# Calculated density of states near the Fermi level, Fermi velocity and mean nearest-neighbour distance of crystals that contain bismuth

For this exercise we take 7 crystals that contain bismuth and tabulate their density of states near the Fermi level, Fermi velocity and mean nearest-neighbour distance, values that were calculated with r2SCAN using VASP 6.6.1.

```
crystal     structure  DOS within 0.2 eV of the Fermi level (states/eV per atom)  mean Fermi velocity (×10⁵ m/s)  mean nearest-neighbour distance (Å)
CuBi        NiAs type                                                       0.39                            9.09                                 2.71
Cu3Bi           Fm-3m                                                       0.32                            7.68                                 2.75
InNiBi   half-Heusler                                                       0.39                            7.80                                 2.76
AuBiSe2          R-3m                                                       0.20                            6.08                                 2.86
Li2AgBi       Heusler                                                       0.29                            6.77                                 2.90
MnBi        NiAs type                                                       0.35                            6.99                                 2.91
Mg2Bi           P-6m2                                                       0.48                            9.17                                 3.10
```

The mean nearest-neighbour distance is largest for Mg2Bi, at 3.10 Å, and smallest for CuBi, at 2.71 Å. No clear connection between the density of states near the Fermi level and the mean nearest-neighbour distance can be read from these values.